Calculated mean nearest-neighbour distance and band gap for sheets that contain iodine

Below you will find mean nearest-neighbour distance and band gap of 14 sheets that contain iodine. The numbers come from PBEsol calculations run in VASP.

```
crystal,mean nearest-neighbour distance (Å),band gap (eV)
Co2AsI,2.316,0.000
TlI,3.243,2.512
PdPtAsI,2.537,0.000
Na2ReI6,2.817,0.839
AsI3,2.845,2.230
BiI3,3.072,2.567
BaSr3I4F4,2.804,4.346
Pb3ICl5,2.923,2.841
IrAsI,2.545,0.000
SbI3,3.012,2.170
TaSeSI2,2.535,1.337
Sn2Pb2I7Br,3.111,2.034
La2C2IBr,2.313,0.000
Ge4I5Br3,2.861,1.926
```

TlI comes out on top for mean nearest-neighbour distance with 3.243 Å, while La2C2IBr sits at the bottom with 2.313 Å. In most cases a larger mean nearest-neighbour distance goes along with a larger band gap. Compare Sn2Pb2I7Br with BaSr3I4F4: Sn2Pb2I7Br has the larger mean nearest-neighbour distance, 3.111 Å against 2.804 Å, and still its band gap is smaller, 2.034 eV against 4.346 eV. Na2ReI6 and BaSr3I4F4 have nearly the same mean nearest-neighbour distance (2.817 Å and 2.804 Å), but their values for band gap differ clearly: 0.839 eV against 4.346 eV.